Table of maximum gap near the Fermi level, distance to the site's neighbours and change in volume per atom: beryllium-doped crystals

The table below gives the maximum gap near the Fermi level, distance to the site's neighbours and change in volume per atom of 8 beryllium-doped crystals. All values were calculated with PBE in VASP 6.6.1.

```
crystal      crystal structure                                                               defect  max. gap near the Fermi level (eV)  mean distance to neighbours (Å)  change in volume (%)
Al4GaSb2As3                R3m                                           Be-doped, cell of 30 atoms                                0.47                           2.3957                  -2.1
Al3SbAs2                  Imm2                                           Be-doped, cell of 30 atoms                                0.95                           2.3574                  -2.0
AlAs                  wurtzite                                           Be-doped, cell of 36 atoms                                1.69                           2.3084                  -1.5
Al7As5P2                   R3m                                           Be-doped, cell of 42 atoms                                1.27                           2.2863                  -1.3
Ga5As4P                    I-4                                           Be-doped, cell of 30 atoms                                0.66                           2.2718                  -2.1
Ga3As2P                   P3m1                                           Be-doped, cell of 24 atoms                                0.74                           2.2629                  -2.7
BP                       I-4m2  Be-doped, +1.5% biaxial strain in the (001) plane, cell of 32 atoms                                0.98                           2.0705                   0.6
ScBO3                     R-3c                                           Be-doped, cell of 30 atoms                                4.16                           1.5411                   1.0
```

There is a tendency for the change in volume per atom to be larger when the maximum gap near the Fermi level is larger. The tendency does not hold for Be-doped AlAs and Be-doped BP. With 1.69 eV against 0.98 eV, Be-doped AlAs has the larger maximum gap near the Fermi level, but with -1.5 % against 0.6 %, its change in volume per atom is smaller. The maximum gap near the Fermi level ranges from 0.47 eV for Be-doped Al4GaSb2As3 to 4.16 eV for Be-doped ScBO3.